**Crystals of space group P-3m1: minimum direct gaps**

For 10 crystals of space group P-3m1, minimum direct gaps were computed. The method was PBE, and the program was Elk. The table shows the results. The crystal structures were relaxed beforehand with PBEsol, a different method. The mean atomic mass follows directly from the formula. It was not calculated.

| crystal | mean atomic mass (u) | minimum direct gap (eV) |
|---|---|---|
| Y2O3 | 45.16 | 4.69 |
| La2O3 | 65.16 | 3.97 |
| Mg3Sb2 | 63.29 | 1.14 |
| LiSbS2 | 48.21 | 1.15 |
| Pb3Se2S | 135.27 | 0.26 |
| Sc2GaN3 | 33.61 | 2.02 |
| ScAlN2 | 24.99 | 1.37 |
| In2O3 | 55.53 | 0.78 |
| La2SO2 | 68.38 | 3.28 |
| Mg3As2 | 44.55 | 0.97 |

Y2O3 has the largest minimum direct gap in the table, 4.69 eV. The smallest minimum direct gap belongs to Pb3Se2S, with 0.26 eV. Here the mean atomic mass says little about the minimum direct gap. No clear trend is seen.